**Films with (11-20) faces, calculated electron affinity, ionisation energy and band gap**

The table below lists the electron affinity, ionisation energy and band gap of 8 films with (11-20) faces, calculated with rSCAN in GPAW 26.7.0. We did not relax the structures again. They had been relaxed earlier with r2SCAN.

| crystal | crystal structure | film | electron affinity (eV) | ionisation energy (eV) | band gap (eV) |
|---|---|---|---|---|---|
| SrGaSiH(11-20) | P3m1 | 8.4 Å | 3.38 | 4.088 | 0.70 |
| In2AsP(11-20) | R3m | 6.3 Å | 4.53 | 5.336 | 0.80 |
| ZnHgTeSe(11-20) | R3m | 6.5 Å | 4.27 | 5.600 | 1.33 |
| GaAlP2(11-20) | P3m1 | 5.8 Å | 4.57 | 6.043 | 1.47 |
| Al2PN(11-20) | P3m1 | 8.6 Å | 3.76 | 5.282 | 1.53 |
| AlAs(11-20) | wurtzite | 10.0 Å | 3.80 | 5.767 | 1.96 |
| Si2GeSn(11-20) | P3m1 | 4.1 Å, H-capped | 2.92 | 5.684 | 2.77 |
| NaBiF4(11-20) | R-3m | 6.0 Å | 2.32 | 6.478 | 4.15 |

At the top of the range for band gap was NaBiF4(11-20) with 4.15 eV. At the bottom was SrGaSiH(11-20) with 0.70 eV. As a tendency, a larger band gap went with a higher ionisation energy in this table. The trend did not hold for Al2PN(11-20) and ZnHgTeSe(11-20): Al2PN(11-20) had the larger band gap (1.53 eV, against 1.33 eV for ZnHgTeSe(11-20)), but its ionisation energy, 5.282 eV, was lower than that of ZnHgTeSe(11-20), 5.600 eV.